Crystals that contain lithium: band gap and mean nearest-neighbour distance

The following table holds calculated values. It gives the band gap and mean nearest-neighbour distance for 18 crystals that contain lithium. The calculations used r2SCAN in VASP 6.6.1. Mean atomic mass comes directly from the formula. The calculations do not produce it.

```
crystal	mean atomic mass (u)	band gap (eV)	mean nearest-neighbour distance (Å)
LiNO3 (R-3c)	13.8	3.584	1.4308
LiIn (Fd-3m)	60.9	0.000	2.9480
LiCdAg2 (Heusler)	83.8	0.000	2.8300
Li3NbO4 (I-42m)	22.2	5.839	1.8995
Li2HfN2 (P-3m1)	44.1	2.332	2.0960
Rb2Li2SeS (Pmm2)	49.3	3.144	2.8211
LiIn2Ag (P4/mmm)	86.1	0.000	3.0324
Na3LiCl4 (P-43m)	27.2	5.718	2.4947
LiGa2Cd (P2/m)	64.7	0.000	2.7532
LiV2O5 (Pmmn)	23.6	0.407	1.7775
Li2ICl (P4/mmm)	44.1	5.243	2.7878
LiSc2Ga2 (P4/mbm)	47.3	0.000	2.7090
Li3BiO4 (I-42m)	36.7	1.880	1.9678
LiSn2BiO6 (R3)	54.9	2.582	2.0902
Li2AlGaO4 (C2/m)	21.8	5.712	1.9714
LiRu6P4 (P-6m2)	67.0	0.000	2.3982
NaLiTa2O6 (Cmmm)	48.8	2.818	2.0690
LiAl2 (fluorite)	20.3	0.000	2.5765
```

Among these crystals, the mean nearest-neighbour distance is largest for LiIn2Ag (3.0324 Å). It is smallest for LiNO3 (1.4308 Å). The table shows a tendency. The mean atomic mass mostly grows with the mean nearest-neighbour distance. Compare Li2ICl with LiRu6P4. The mean nearest-neighbour distance is larger for Li2ICl (2.7878 Å against 2.3982 Å). The mean atomic mass is lower for Li2ICl (44.1 u against 67.0 u). This runs against the tendency. LiCdAg2 has a mean nearest-neighbour distance of 2.8300 Å, close to the 2.7878 Å of Li2ICl. Its mean atomic mass of 83.8 u is clearly apart from the 44.1 u of Li2ICl.

These results say nothing about whether each crystal can be made. Some are known only from calculations.